# Table of formation energy, density and density of states near the Fermi level for crystals of three elements

Below are 10 crystals of three elements with their formation energy, density and density of states near the Fermi level. All values were calculated with LDA using VASP.

\begin{tabular}{lrrr}
\hline
crystal & formation energy (eV/atom) & density (g/cm³) & DOS within 0.2 eV of the Fermi level (states/eV per atom) \\
\hline
Nb4GeC3 (P-43m) & 0.2022 & 6.345 & 0.47 \\
Fe2Co2Pd (I4mm) & 0.0592 & 9.824 & 0.81 \\
TaSi4C5 (R3m) & -0.0862 & 5.364 & 0.29 \\
GaCuSe2 (I4\_1/amd) & -0.2678 & 6.985 & 0.40 \\
AuPdSn4 (P4/mmm) & -0.2832 & 9.392 & 0.39 \\
La2Al3Pb (Pmm2) & -0.4659 & 6.239 & 0.43 \\
MgTiB4 (P6/mmm) & -0.6253 & 3.647 & 0.14 \\
ThRu2Ge2 (I4/mmm) & -0.7065 & 10.955 & 0.49 \\
Zr5Te2Se2 (C2/m) & -1.0992 & 7.207 & 0.60 \\
Y5P2N3 (R-3m) & -1.8044 & 5.460 & 0.17 \\
\hline
\end{tabular}

- The highest density in the table belongs to ThRu2Ge2, at 10.955 g/cm³, and the lowest density belongs to MgTiB4, at 3.647 g/cm³.
- In most cases, the crystals with a higher density also show a higher density of states near the Fermi level.
- Compare AuPdSn4 with Nb4GeC3. Although the density of AuPdSn4 is higher (9.392 g/cm³ against 6.345 g/cm³), its density of states near the Fermi level is lower, at 0.39 states/eV per atom against 0.47 states/eV per atom.